Table of mean nearest-neighbour distance, band gap and density for crystals of four elements

For 6 crystals of four elements, the table gives the mean nearest-neighbour distance, band gap and density as calculated in Quantum ESPRESSO at the vdW-DF-cx level. Mean atomic masses need no calculation of the kind above. They are read off the chemical formula.

<table>
<tr><th>crystal</th><th>mean atomic mass (u)</th><th>mean nearest-neighbour distance (Å)</th><th>band gap (eV)</th><th>density (g/cm³)</th></tr>
<tr><td>HfNbCN (P4/mmm)</td><td>74.35</td><td>2.228</td><td>0.00</td><td>10.904</td></tr>
<tr><td>HfNbPC (P4/mmm)</td><td>78.60</td><td>2.418</td><td>0.00</td><td>9.168</td></tr>
<tr><td>GaInTl2Se4 (I-42m)</td><td>113.65</td><td>2.695</td><td>0.44</td><td>7.173</td></tr>
<tr><td>CuBiTeCl2 (Cmcm)</td><td>94.21</td><td>2.752</td><td>0.96</td><td>6.351</td></tr>
<tr><td>CuBiSCl2 (Cmcm)</td><td>75.10</td><td>2.546</td><td>0.66</td><td>5.948</td></tr>
<tr><td>Cs2GaInSe4 (I-42m)</td><td>95.78</td><td>2.739</td><td>1.84</td><td>5.125</td></tr>
</table>

Compared pair by pair, the crystal whose density is higher usually has the smaller band gap. CuBiTeCl2 and CuBiSCl2 go against this tendency. CuBiTeCl2 has the higher density (6.351 g/cm³ against 5.948 g/cm³), yet its band gap is larger: 0.96 eV against 0.66 eV. Calculations of this kind do not show whether all of these crystals can be made. Some of them exist only on paper.